### Calculated band gaps for crystals of space group R3m that contain nitrogen

Values of band gaps for 7 crystals of space group R3m that contain nitrogen are given below. They were computed with SIESTA 5.4.2 using LDA. The calculations use structures previously relaxed with PBEsol. The column for mean atomic mass is computed from the formula alone.

| crystal | mean atomic mass (u) | band gap (eV) |
|---|---|---|
| Si2PbN4 | 45.63 | 0.00 |
| HfSi4PbN8 | 43.58 | 0.22 |
| InAlN2 | 42.45 | 1.07 |
| InBSbN | 65.35 | 0.00 |
| HfVCN | 63.86 | 0.00 |
| AlBAsN | 31.68 | 0.27 |
| HfSi2N4 | 41.53 | 2.29 |

The data show a general tendency for mean atomic mass to fall as band gap rises. One exception: band gap is 1.07 eV for InAlN2 and 0.27 eV for AlBAsN, while mean atomic mass is 42.45 u for InAlN2 and 31.68 u for AlBAsN, so the mean atomic mass of InAlN2 is higher despite its larger band gap.